**Crystals that contain sulfur: band gaps**

I run r2SCAN calculations in GPAW 26.7.0 for 9 crystals that contain sulfur, and the table shows the resulting band gaps. The geometries are those relaxed with PBE+D3(BJ), a separate step with another method. The column with the mean atomic mass needs no calculation beyond the formula.

| crystal | mean atomic mass (u) | band gap (eV) |
|---|---|---|
| TiS2 (CdI2 type) | 37.33 | 0.00 |
| GeS2 (P4_2/nmc) | 45.58 | 1.46 |
| VSeS (P-6m2) | 53.99 | 0.00 |
| ZrTiSe2S2 (P-3m1) | 60.19 | 0.00 |
| Mo2SeS3 (P3m1) | 61.18 | 0.79 |
| Sn4Se3S5 (Cm) | 72.67 | 1.17 |
| Mo2TeSe2S (P3m1) | 84.92 | 0.45 |
| TaBiS4 (P-6m2) | 86.36 | 0.00 |
| Sn3Se5S (P3m1) | 87.01 | 0.75 |

Here the mean atomic mass and the band gap seem unrelated, at least in any way the table makes clear.